### A comparison of Debye temperature, maximum zone-centre phonon frequency without LO shift and mean nearest-neighbour distance among crystals of space group Cc

This section collects the Debye temperature, maximum zone-centre phonon frequency without LO shift and mean nearest-neighbour distance of 8 crystals of space group Cc. Every value was obtained from PET-OMat-S calculations carried out in UPET.

| crystal | elastic Debye temperature (K) | max. phonon at Γ, no LO shift (cm⁻¹) | mean nearest-neighbour distance (Å) |
|---|---|---|---|
| InAuSn3 | 131 | 130.42 | 2.91 |
| CdPbAsP | 195 | 271.84 | 2.63 |
| NbInBi | 229 | 206.92 | 2.92 |
| BeCd2Se3 | 239 | 451.33 | 2.40 |
| NbGaBi | 250 | 234.10 | 2.83 |
| NbAlBi | 260 | 300.85 | 2.83 |
| NbVO5 | 507 | 914.55 | 1.81 |
| Mg2VAlO6 | 576 | 903.50 | 1.81 |

On the whole, the maximum zone-centre phonon frequency without LO shift follows the Debye temperature, with crystals of higher Debye temperature mostly showing a higher maximum zone-centre phonon frequency without LO shift. The trend does not hold for every pair. For NbInBi the Debye temperature is 229 K, higher than the 195 K of CdPbAsP, but the maximum zone-centre phonon frequency without LO shift of NbInBi is 206.92 cm⁻¹, which is lower than the 271.84 cm⁻¹ found for CdPbAsP.